Each row is one of 12 crystals of space group P3m1 that contain sulfur, with its calculated static permittivity, elastic constant C13 and formation energy. The method was PBEsol, and the program was VASP 6.6.1.

```
crystal     static relative permittivity  C13 (GPa)  formation energy (eV/atom)
Mg6TeSe3S2                           7.4      33.80                       −1.19
Mg3CdSeS3                            7.5      40.20                       −1.17
LiAlS2                               8.2      22.98                       −1.14
Mg3TeSeS                             7.6      30.88                       −1.11
MgCdS2                               7.9      44.56                       −1.02
MgZn2S3                              8.3      44.12                       −1.00
Mg3Cd3SeS5                           8.1      41.10                       −0.97
MgZn2SeS2                            8.6      41.70                       −0.95
MgBeCdS3                             8.6      47.63                       −0.93
Zn2BeS3                              8.6      48.38                       −0.87
MgZn2Cd3S6                           9.1      45.99                       −0.79
ZnSiCS                              11.0      59.36                       −0.19
```

The elastic constant C13 of ZnSiCS is the highest here, at 59.36 GPa. That of LiAlS2 is the lowest, at 22.98 GPa. Sort the rows by formation energy, and the elastic constant C13 mostly rises along with it. Compare LiAlS2 with Mg6TeSe3S2. The formation energy is −1.14 eV/atom for LiAlS2 and −1.19 eV/atom for Mg6TeSe3S2. The elastic constant C13 is 22.98 GPa and 33.80 GPa. So LiAlS2 has the higher formation energy and yet the lower elastic constant C13. A further exception: Mg3TeSeS has a higher formation energy than Mg3CdSeS3 (−1.11 eV/atom vs. −1.17 eV/atom), but its elastic constant C13 is lower (30.88 GPa vs. 40.20 GPa). Of the crystals, 5 contain zinc. Their mean elastic constant C13 is 47.91 GPa, against 37.31 GPa for the others.